**Table of density of states near the Fermi level, band gap and volume per atom for crystals of space group Fm-3m that contain oxygen**

The table lists the calculated density of states near the Fermi level, band gap and volume per atom of 8 crystals of space group Fm-3m that contain oxygen, obtained with PBEsol in VASP. The mean atomic mass is not computed but derived from the chemical formula.

\begin{tabular}{lrrrr}
\hline
crystal & DOS within 0.2 eV of the Fermi level (states/eV per atom) & mean atomic mass (u) & band gap (eV) & volume per atom (Å³) \\
\hline
SrMn2PbO6 & 0.2 & 50.07 & 0.0 & 11.0 \\
Ba2PdWO6 & 0.3 & 66.09 & 0.0 & 13.7 \\
SrRu2SnO6 & 0.6 & 50.45 & 0.0 & 12.0 \\
ReWPb2O6 & 0.4 & 88.04 & 0.0 & 12.6 \\
NaScTa2O6 & 0.5 & 52.58 & 0.0 & 12.3 \\
HfNbSn2O6 & 0.4 & 60.48 & 0.0 & 13.4 \\
ZrNbPb2O6 & 0.4 & 69.45 & 0.0 & 13.7 \\
Sr2CrPbO6 & 0.5 & 53.04 & 0.0 & 12.9 \\
\hline
\end{tabular}

The mean volume per atom is 12.0 Å³ for the 3 crystals that contain strontium and 13.1 Å³ for the others. In general, the mean atomic mass is higher for crystals whose volume per atom is larger. Compared with ReWPb2O6, Ba2PdWO6 has the larger volume per atom (13.7 Å³ against 12.6 Å³), yet its mean atomic mass is lower, at 66.09 u against 88.04 u. Band gaps calculated with PBEsol are usually smaller than measured ones.